### Computed mean nearest-neighbour distance, density of states near the Fermi level and formation energy for crystals of space group R-3m that contain tellurium

Calculations with LDA in CP2K supply the mean nearest-neighbour distance, density of states near the Fermi level and formation energy of 14 crystals of space group R-3m that contain tellurium, which the following table sets side by side. The formula alone fixes the mean atomic mass, so this column is not a computed result.

\begin{tabular}{lrrrr}
\hline
crystal & mean nearest-neighbour distance (Å) & mean atomic mass (u) & DOS within 0.2 eV of the Fermi level (states/eV per atom) & formation energy (eV/atom) \\
\hline
Mo4Te3 & 2.65 & 109.5 & 0.76 & 0.47 \\
GeSb2Te4 & 2.98 & 118.1 & 0.33 & 0.00 \\
Ga2Bi2Te3 & 2.86 & 134.3 & 0.40 & -0.14 \\
ZnCdTe2 & 2.87 & 108.2 & 0.47 & -0.21 \\
In2Bi2Te3 & 2.96 & 147.2 & 0.31 & -0.22 \\
ZnPbTe2 & 2.93 & 131.9 & 0.24 & -0.24 \\
Ga2Te2Se & 2.71 & 94.7 & 0.42 & -0.24 \\
Al2Bi2Te3 & 2.82 & 122.1 & 0.25 & -0.27 \\
Zn2TeSe & 2.68 & 84.3 & 0.32 & -0.28 \\
MgZnTe2 & 2.86 & 86.2 & 0.31 & -0.44 \\
Cd4TeS3 & 2.73 & 84.2 & 0.17 & -0.49 \\
Al2Te2Se & 2.67 & 77.6 & 0.28 & -0.49 \\
Cd5TeS4 & 2.72 & 81.8 & 0.15 & -0.51 \\
Sc2Bi2Te3 & 2.89 & 127.2 & 0.27 & -0.88 \\
\hline
\end{tabular}

Between Mo4Te3, at 2.65 Å, and GeSb2Te4, at 2.98 Å, lie the mean nearest-neighbour distances of all the other crystals. Crystals with a higher mean atomic mass mostly have a larger mean nearest-neighbour distance as well. The trend does not hold for Mo4Te3 and Cd4TeS3. The mean atomic mass of Mo4Te3 (109.5 u) exceeds that of Cd4TeS3 (84.2 u), while the mean nearest-neighbour distance of Mo4Te3 (2.65 Å) is smaller than the 2.73 Å of Cd4TeS3. The mean nearest-neighbour distance climbs steadily down the group, as the series Al2Bi2Te3 2.82 Å, Ga2Bi2Te3 2.86 Å, In2Bi2Te3 2.96 Å shows.